**Films with (001) faces: ionisation energy, electron affinity and minimum direct gap**

Here we report the ionisation energy, electron affinity and minimum direct gap for 10 films with (001) faces, all calculated with HSE06 using VASP 6.6.1. We take the crystal structures from relaxations carried out with r2SCAN.

| crystal | crystal structure | film | ionisation energy (eV) | electron affinity (eV) | minimum direct gap (eV) |
|---|---|---|---|---|---|
| GaInS3(001) | C2/m | 14.0 Å | 6.2 | 5.468 | 0.78 |
| InAs(001) | Pa-3 | 11.1 Å | 5.1 | 4.240 | 0.87 |
| PbO2(001) | rutile | 6.8 Å | 8.0 | 6.749 | 1.27 |
| CdSb(001) | Pbca | 8.5 Å | 4.9 | 3.586 | 1.38 |
| SnSe(001) | rock salt | 6.0 Å | 4.6 | 3.099 | 1.47 |
| CdO(001) | rock salt | 9.4 Å | 5.7 | 4.679 | 2.38 |
| CaC2(001) | I4/mmm | 9.5 Å | 7.0 | 3.863 | 3.15 |
| TiO2(001) | C2/m | 12.5 Å | 7.9 | 3.892 | 4.35 |
| TaInO4(001) | P2/c | 10.3 Å | 7.8 | 3.453 | 4.38 |
| ThGeO4(001) | I4_1/a | 14.3 Å | 7.9 | 2.234 | 5.63 |

In most cases, a crystal whose electron affinity is larger has a smaller minimum direct gap. The tendency does not hold for TiO2(001) and SnSe(001). Although TiO2(001) has a larger electron affinity (3.892 eV, against 3.099 eV for SnSe(001)), its minimum direct gap of 4.35 eV is larger than the 1.47 eV of SnSe(001). CdO(001) and CdSb(001) give another counterexample. Compared with CdSb(001), CdO(001) shows a larger electron affinity (4.679 eV versus 3.586 eV) together with a larger minimum direct gap (2.38 eV versus 1.38 eV). ThGeO4(001) shows the smallest electron affinity (2.234 eV), while PbO2(001) shows the largest (6.749 eV).